Table of volume per atom, density and minimum direct gap for crystals that contain germanium

For 8 crystals that contain germanium, the volume per atom, density and minimum direct gap were calculated with GFN1-xTB. The program used was tblite. The table below shows the results.

| crystal | structure | volume per atom (Å³) | density (g/cm³) | minimum direct gap (eV) |
|---|---|---|---|---|
| Si3Ge4Sn | Pmm2 | 24.10 | 4.25 | 0.4 |
| SiGe | Pmc2_1 | 23.10 | 3.62 | 0.4 |
| SiGe | P-3m1 | 23.09 | 3.62 | 0.5 |
| SiGe3 | R3m | 23.73 | 4.30 | 0.5 |
| SiGe2 | C2/m | 23.53 | 4.08 | 0.7 |
| Si3Ge2 | R3m | 22.89 | 3.33 | 1.0 |
| Si5GeC6 | P31m | 11.47 | 3.44 | 2.8 |
| Si5GeN8 | I-4 | 10.65 | 3.62 | 3.9 |

The table shows a tendency for the volume per atom to increase with the density. Some crystals do not fit this tendency. Compare Si5GeN8 and Si3Ge2. Si5GeN8 has the higher density, 3.62 g/cm³ against 3.33 g/cm³. Its volume per atom, however, is smaller: 10.65 Å³ against 22.89 Å³.

To find the density, divide the mean atomic mass (in u) by the volume per atom (in Å³), then multiply by 1.6605. The result is in g/cm³. The density is highest for SiGe3, at 4.30 g/cm³, and lowest for Si3Ge2, at 3.33 g/cm³.